## Table of volume per atom and Poisson's ratio: crystals of space group C2/m that contain sulfur

The table below lists the volume per atom and Poisson's ratio of 11 crystals of space group C2/m that contain sulfur, calculated at the SevenNet-l3i5+D3(BJ) level with SevenNet.

| crystal | volume per atom (Å³) | Poisson's ratio |
|---|---|---|
| Li2YBiS4 | 20.03 | 0.276 |
| Zr2Hf3S10 | 21.81 | 0.241 |
| Hf2SnS6 | 21.88 | 0.251 |
| ZrSn3S8 | 22.23 | 0.268 |
| Sn3Se2S4 | 23.87 | 0.272 |
| Zn3Bi2S2Cl8 | 23.89 | 0.337 |
| Mg3Bi2S2Cl8 | 24.55 | 0.346 |
| Cd3Bi2S2Cl8 | 26.23 | 0.351 |
| Hg3Sb2S2Cl8 | 26.46 | 0.337 |
| SbAsTe2S | 26.54 | 0.304 |
| Hg3Bi2S2Cl8 | 26.72 | 0.360 |

Hg3Bi2S2Cl8 shows the highest Poisson's ratio in the table, at 0.360, whilst Zr2Hf3S10 shows the lowest, at 0.241. Crystals whose Poisson's ratio is higher mostly show a larger volume per atom as well. This does not hold for every pair. Mg3Bi2S2Cl8 has the higher Poisson's ratio (0.346 against 0.304 for SbAsTe2S), yet its volume per atom is smaller: 24.55 Å³ against 26.54 Å³. The Poisson's ratio increases steadily down the group: Zn3Bi2S2Cl8 0.337, Cd3Bi2S2Cl8 0.351, Hg3Bi2S2Cl8 0.360. The 5 crystals that contain chlorine have a mean Poisson's ratio of 0.346, against 0.269 for the remainder.

Calculations of this kind do not show whether all of these crystals can be made, and some exist only on paper.